### Calculated values of ionisation energy and band gap for films with (100) faces

For 7 films with (100) faces, the ionisation energy and band gap were calculated with LDA using VASP 6.6.1, and the results are given in the table. The crystal structures had previously been relaxed with PBEsol.

```
crystal        crystal structure                    film  ionisation energy (eV)  band gap (eV)
RbLiSe(100)               P4/nmm                   6.8 Å                     4.2          1.723
AlIn2P3(100)               I-4m2                   4.1 Å                     5.7          1.688
GeSnO4(100)                    –  10 Å, O at the surface                     8.1          0.615
Al4GaAs5(100)                I-4                  18.0 Å                     5.1          0.615
ZrO2(100)               P4_2/nmc                  10.8 Å                     6.1          3.404
Al5As4P(100)                Imm2                   8.0 Å                     5.6          1.147
GeSn(100)                   Pmma         8.6 Å, H-capped                     4.6          0.555
```

The largest band gap in the table is found for ZrO2(100) (3.404 eV), and the smallest band gap for GeSn(100) (0.555 eV). A clear correlation between ionisation energy and band gap is not found in the present data.